# Computed mean nearest-neighbour distance, formation energy and density of states near the Fermi level of crystals that contain tin

Listed below are 14 crystals that contain tin together with their mean nearest-neighbour distance, formation energy and density of states near the Fermi level. These quantities were computed with TM, and the calculations were run in VASP 6.6.1. The mean atomic mass follows from the formula of each compound and is included for reference, not as a calculated result.

```
crystal,mean nearest-neighbour distance (Å),formation energy (eV/atom),mean atomic mass (u),DOS within 0.2 eV of the Fermi level (states/eV per atom)
PtSn (NiAs type),2.73,-0.6026,156.90,0.4
AuSn4 (Ccce),2.85,-0.1599,134.36,0.4
AuPd2Sn (P4/mmm),2.83,-0.4399,132.13,0.6
NiCuAu2Sn2 (Immm),2.66,-0.1469,125.60,0.4
SnSb (rock salt),3.03,-0.0687,120.23,0.4
AgPd2Sn (P4/mmm),2.81,-0.4265,109.86,0.6
Fe2PtSn (F-43m),2.67,-0.1691,106.37,0.4
Fe2IrSn (F-43m),2.64,-0.1034,105.66,0.5
Mo3Sn (Pm-3n),2.62,-0.0664,101.64,0.6
CuPd2Sn (P4/mmm),2.76,-0.4499,98.77,0.4
NiCuAg2Sn2 (Immm),2.65,-0.0223,95.90,0.4
Fe2RuSn (F-43m),2.63,-0.0560,82.87,0.6
Fe2CoSn (F-43m),2.56,-0.0939,72.33,0.7
Fe2NiSn (F-43m),2.57,-0.1172,72.27,0.5
```

Among the crystals in the table, SnSb has the largest mean nearest-neighbour distance, at 3.03 Å, and Fe2CoSn has the smallest mean nearest-neighbour distance, at 2.56 Å. The mean atomic mass and the mean nearest-neighbour distance vary largely in the same direction: a higher mean atomic mass usually coincides with a larger mean nearest-neighbour distance. PtSn and SnSb do not follow the tendency. The mean atomic mass is 156.90 u for PtSn and 120.23 u for SnSb, so higher for PtSn, while the mean nearest-neighbour distance of PtSn (2.73 Å) is smaller than that of SnSb (3.03 Å). In the comparison of NiCuAu2Sn2 with CuPd2Sn, the expected relation is again not observed: NiCuAu2Sn2 shows the higher mean atomic mass (125.60 u versus 98.77 u), and yet its mean nearest-neighbour distance of 2.66 Å is smaller than the value of 2.76 Å for CuPd2Sn. In the series CuPd2Sn 2.76 Å, AgPd2Sn 2.81 Å, AuPd2Sn 2.83 Å, a single element is replaced by the next one down its group of the periodic table, and the mean nearest-neighbour distance rises at each step.